# The electron affinity and ionisation energy of films that contain tin

Below are 10 films that contain tin with their electron affinity and ionisation energy, each calculated with PBE using GPAW.

| crystal | crystal structure | film | electron affinity (eV) | ionisation energy (eV) |
|---|---|---|---|---|
| CdSnS3(11-20) | R-3 | 6.6 Å | 4.79 | 6.314 |
| Cd2SnO4(010) | Pbam | 5.1 Å | 4.73 | 5.636 |
| Si2GeSnC2(11-20) | P3m1 | 7.1 Å | 4.20 | 4.341 |
| SrSnSe2(11-20) | R-3m | 8.8 Å | 2.53 | 4.090 |
| SiGeSn2(11-20) | R3m | 8.7 Å, H-capped | 3.53 | 4.504 |
| Zr3Sn2O10(100) | – | 9 Å, Sn at the surface | 5.11 | 5.749 |
| Mg3Zn2Sn3O8(100) | – | 8 Å, Sn at the surface | 3.07 | 4.261 |
| Si3GeSn2(100) | Imm2 | 4.2 Å, H-capped | 3.54 | 4.837 |
| Ge5SnC2(11-20) | – | 7 Å, Sn at the surface | 4.13 | 4.179 |
| SnS2(110) | Fd-3m | 7.9 Å | 4.88 | 5.790 |

The ionisation energy is highest for CdSnS3(11-20), with 6.314 eV, and lowest for SrSnSe2(11-20), with 4.090 eV. As a rule, the ionisation energy is higher where the electron affinity is larger, with some exceptions. Compare Si2GeSnC2(11-20) and Si3GeSn2(100). The electron affinity is larger for Si2GeSnC2(11-20) (4.20 eV against 3.54 eV), but the ionisation energy of Si2GeSnC2(11-20) is lower (4.341 eV against 4.837 eV), contrary to the trend. The mean ionisation energy is 4.465 eV for the 4 crystals that contain germanium and 5.307 eV for all others.